The table lists the elastic constant C33, Poisson's ratio and elastic constant C12 of 7 crystals that contain niobium, calculated with WC in SIESTA.

| crystal | C33 (GPa) | Poisson's ratio | C12 (GPa) |
|---|---|---|---|
| ScNbB4 (P6/mmm) | 440.95 | 0.13 | 58.33 |
| NbSi2 (I4/mmm) | 400.94 | 0.20 | 141.18 |
| Li2NbF6 (P-31m) | 105.44 | 0.25 | 30.49 |
| LiNbO3 (R3c) | 230.34 | 0.26 | 58.60 |
| NbWSi (P-62m) | 341.89 | 0.29 | 172.65 |
| NbP (I4_1md) | 275.24 | 0.26 | 164.51 |
| NbAs (I4_1md) | 224.61 | 0.27 | 145.27 |

Where the Poisson's ratio is higher, the elastic constant C12 tends to be higher as well. The tendency does not hold for Li2NbF6 against ScNbB4. With a Poisson's ratio of 0.25 against 0.13, Li2NbF6 still has an elastic constant C12 of 30.49 GPa, which is lower than the 58.33 GPa of ScNbB4. At 0.29, the Poisson's ratio of NbWSi is the highest. At 0.13, that of ScNbB4 is the lowest.